The table lists the electronic permittivity and band gap of 6 crystals of three elements, which we calculate with GAM in VASP 6.6.1. Before these calculations, we relax the crystal structures with r2SCAN. We derive the mean atomic mass from the formula, not from the calculations.

| crystal | mean atomic mass (u) | electronic relative permittivity | band gap (eV) |
|---|---|---|---|
| Ge3SnO8 (Immm) | 38.7 | 4.230 | 1.53 |
| ScCuS2 (I-42d) | 43.2 | 7.437 | 1.30 |
| GaInF6 (R-3) | 37.3 | 2.237 | 4.91 |
| YNbO4 (C2/m) | 41.0 | 4.271 | 3.34 |
| NbAlO4 (C2/m) | 30.6 | 4.129 | 3.55 |
| GeSnO4 (I4_1md) | 42.6 | 4.276 | 1.36 |

Crystals with a larger band gap mostly have a lower electronic permittivity. One exception involves YNbO4 and Ge3SnO8. The band gap of YNbO4 is larger (3.34 eV against 1.53 eV), but its electronic permittivity is higher (4.271 against 4.230). The band gap reaches its maximum for GaInF6 (4.91 eV) and its minimum for ScCuS2 (1.30 eV).